# Mean nearest-neighbour distance, electron affinity, ionisation energy and band gap for a set of films that contain zinc

For 12 films that contain zinc, I calculated the mean nearest-neighbour distance, electron affinity, ionisation energy and band gap with PBE in the unnamed plane-wave code. The results are in the table below.

| crystal | crystal structure | film | mean nearest-neighbour distance (Å) | electron affinity (eV) | ionisation energy (eV) | band gap (eV) |
|---|---|---|---|---|---|---|
| Zn4Te2SeS(010) | Cm | 4.2 Å | 2.3908 | 3.18 | 5.663 | 2.5 |
| Ca2Zn3SnSb4(10-11) | – | 14 Å, Sn at the surface | 2.8383 | 3.31 | 3.678 | 0.4 |
| ZnCd4Te5(100) | Imm2 | 9.2 Å | 2.7481 | 3.87 | 5.303 | 1.4 |
| Zn6Cd2SeS7(11-20) | – | 8 Å, Se at the surface | 2.3322 | 3.88 | 6.108 | 2.2 |
| Mg2ZnSi3N6(010) | Cm | 4.6 Å | 1.7650 | 3.91 | 5.036 | 1.1 |
| Zn2Cd2Te3Se(11-20) | R3m | 11.1 Å | 2.6465 | 4.04 | 5.310 | 1.3 |
| ZnCd3Se2S2(010) | Cm | 6.3 Å | 2.4552 | 4.10 | 5.761 | 1.7 |
| HgZnTe2(11-20) | R3m | 9.0 Å | 2.6860 | 4.10 | 5.129 | 1.0 |
| Li5Zn7Cu2P7(110) | – | 14 Å, Cu at the surface | 2.4380 | 4.11 | 4.680 | 0.6 |
| ZnSe(110) | zinc blende | 18.3 Å | 2.4544 | 4.19 | 5.675 | 1.5 |
| Zn3GeO4(11-20) | R3m | 6.8 Å | 1.9090 | 4.48 | 5.279 | 0.8 |
| ZnGeP2(110) | I-42d | 7.8 Å | 2.3206 | 4.61 | 5.330 | 0.7 |

The band gap is largest for Zn4Te2SeS(010) and smallest for Ca2Zn3SnSb4(10-11), at 2.5 eV and 0.4 eV. The band gap and the ionisation energy tend to rise together: crystals with a larger band gap mostly show a higher ionisation energy.

For Mg2ZnSi3N6(010) and ZnGeP2(110) the tendency is reversed. The band gap is 1.1 eV for Mg2ZnSi3N6(010) and 0.7 eV for ZnGeP2(110), while the ionisation energy is 5.036 eV and 5.330 eV, so that the ionisation energy of Mg2ZnSi3N6(010) is lower despite its larger band gap. A further exception concerns Zn4Te2SeS(010) and ZnCd3Se2S2(010): Zn4Te2SeS(010) has the larger band gap of the two (2.5 eV against 1.7 eV), yet its ionisation energy is lower than that of ZnCd3Se2S2(010) (5.663 eV against 5.761 eV).